All values in the table are calculated results: the bulk modulus and estimated Vickers hardness of 17 crystals that contain aluminium, obtained with SevenNet-0 in SevenNet.

| crystal | structure | bulk modulus (GPa) | estimated Vickers hardness (GPa) |
|---|---|---|---|
| Al6P5N | C222 | 100 | 5.43 |
| Al3In3Sb2As3P | P31m | 53 | 2.92 |
| Al2SbP | P-4m2 | 68 | 3.71 |
| Al2Ga2Sb3P | Pm | 50 | 2.81 |
| Al2In3As4P | Imm2 | 54 | 3.53 |
| AlInAsP | P3m1 | 65 | 3.99 |
| Al6SbAs2P3 | C2 | 79 | 5.10 |
| AlGa3InP5 | Imm2 | 72 | 4.42 |
| AlGa2InSb4 | Pmm2 | 41 | 2.21 |
| AlGa3In2As6 | P3m1 | 50 | 3.12 |
| Al2Ga4As3P3 | Cm | 71 | 4.67 |
| AlGa3In2N6 | P1 | 163 | 11.76 |
| Al3As2P | Imm2 | 79 | 5.59 |
| Al2GaAs3 | P3m1 | 65 | 4.77 |
| GaAlP2 | R3m | 78 | 4.43 |
| Al5BAs6 | Pmm2 | 71 | 5.10 |
| AlGa2InSb4 | R3m | 41 | 2.16 |

Looking at the estimated Vickers hardness, the two ends are AlGa3In2N6 (11.76 GPa) and AlGa2InSb4 (R3m) (2.16 GPa). Most of the time, the crystals whose bulk modulus is higher are also the ones whose estimated Vickers hardness is higher. One case that goes against this is AlGa3InP5 compared with Al2GaAs3. With a bulk modulus of 72 GPa against 65 GPa, AlGa3InP5 has the higher bulk modulus, but its estimated Vickers hardness of 4.42 GPa is lower than the 4.77 GPa of Al2GaAs3. We split the table into the 6 crystals that contain antimony and the others. The mean estimated Vickers hardness is 3.15 GPa for the first group and 5.16 GPa for the second.